## Results for crystals of space group Pmm2: densities of states near the Fermi level

In Quantum ESPRESSO, we ran WC calculations on 7 crystals of space group Pmm2. The table holds the resulting densities of states near the Fermi level. For the structure relaxation, r2SCAN was used, which is not the method behind the values shown here. The mean atomic mass in the table is not a result of the calculations. It follows directly from the chemical formula.

```
crystal     DOS within 0.2 eV of the Fermi level (states/eV per atom)  mean atomic mass (u)
Nb3AlAgMo3                                                       1.09                  87.7
CoPdSbAs                                                         0.60                  90.5
CoPdAsP                                                          0.56                  67.8
VMoN2                                                            0.47                  43.7
VWN2                                                             0.47                  65.7
TaNb3As2N2                                                       0.20                  79.7
NbVN2                                                            0.14                  43.0
```

The highest density of states near the Fermi level in the table belongs to Nb3AlAgMo3 and the lowest density of states near the Fermi level to NbVN2. If you compare the density of states near the Fermi level and the mean atomic mass column, you will see that a higher density of states near the Fermi level mostly goes with a higher mean atomic mass. One exception is VMoN2, whose density of states near the Fermi level of 0.47 states/eV per atom is higher than the 0.20 states/eV per atom of TaNb3As2N2, whilst its mean atomic mass, 43.7 u, is lower than 79.7 u.